Gathered in the table are 8 sulfur interstitials in crystals that contain sulfur, together with their defect formation energy and maximum gap near the Fermi level as calculated with VASP using PBEsol.

| crystal | crystal structure | defect | defect formation energy (eV) | max. gap near the Fermi level (eV) |
|---|---|---|---|---|
| CdS | wurtzite | S interstitial, cell of 37 atoms | 2.7 | 0.7 |
| AlGaS3 | C2/m | S interstitial, cell of 31 atoms | 1.6 | 0.8 |
| CdZnS2 | P3m1 | S interstitial, cell of 33 atoms | 1.5 | 1.0 |
| Zn3CdS4 | P3m1 | S interstitial, cell of 33 atoms | 1.8 | 1.2 |
| Zn2BeCdS4 | P3m1 | S interstitial, cell of 33 atoms | 1.4 | 1.7 |
| MgZn2S3 | P3m1 | S interstitial, cell of 25 atoms | 1.7 | 2.0 |
| Mg6SeS5 | P3m1 | S interstitial, cell of 37 atoms | 1.1 | 2.2 |
| Na2H6SeSO10 | P1 | S interstitial, cell of 41 atoms | 0.3 | 2.8 |

The maximum gap near the Fermi level spans the range from 0.7 eV for the S interstitial in CdS to 2.8 eV for the S interstitial in Na2H6SeSO10. Taken together, the entries show the defect formation energy falling as the maximum gap near the Fermi level grows in most cases, so that a larger maximum gap near the Fermi level mostly goes with a lower defect formation energy. One pair that goes against it is the S interstitial in Zn3CdS4 and the S interstitial in AlGaS3. Although the S interstitial in Zn3CdS4 has the larger maximum gap near the Fermi level, 1.2 eV compared with 0.8 eV, its defect formation energy of 1.8 eV is higher than the 1.6 eV of the S interstitial in AlGaS3. The defect energies are for neutral defects, with atoms exchanged with the pure elements.